Density of states near the Fermi level, change in volume per atom and distance to the site's neighbours for a set of point defects in crystals that contain silver

This table holds 8 point defects in crystals that contain silver. Each row gives the density of states near the Fermi level, change in volume per atom and distance to the site's neighbours, calculated with PBE in the unnamed plane-wave code.

```
crystal,crystal structure,defect,DOS within 0.4 eV of the Fermi level (states/eV per atom),change in volume (%),mean distance to neighbours (Å)
TaAgS3,Cmcm,"Re-doped, cell of 30 atoms",0.15,-1.14,2.5275
Li2MgCdAg4,R-3m,"Al-doped, cell of 32 atoms",0.31,-1.47,2.7285
ZnAgPt2,P4/mmm,"Mg-doped, cell of 32 atoms",0.34,-0.24,2.8718
CuAgSn,I4/mmm,25% Au,0.35,3.58,2.9076
Ag3Sb,Pmmn,"25% Si, +1% biaxial strain in the (010) plane",0.28,-1.95,2.9625
Zn3Ag3Sn2,Pmm2,"Cd-doped, cell of 32 atoms",0.31,-0.32,3.0002
Ag6SnSb,Pmm2,"In-doped, cell of 32 atoms",0.28,-0.28,3.0145
Mg2AgPd,Cmmm,"Au-doped, +1.2% biaxial strain in the (110) plane, cell of 32 atoms",0.35,-0.15,3.0654
```

As a rule, a higher density of states near the Fermi level comes with a larger change in volume per atom. The rule is a tendency, not a law. In-doped Ag6SnSb has a density of states near the Fermi level of 0.28 states/eV per atom and a change in volume per atom of -0.28 %. Al-doped Li2MgCdAg4 has a higher density of states near the Fermi level, 0.31 states/eV per atom. Its change in volume per atom, -1.47 %, is nonetheless smaller. This pair goes against the trend.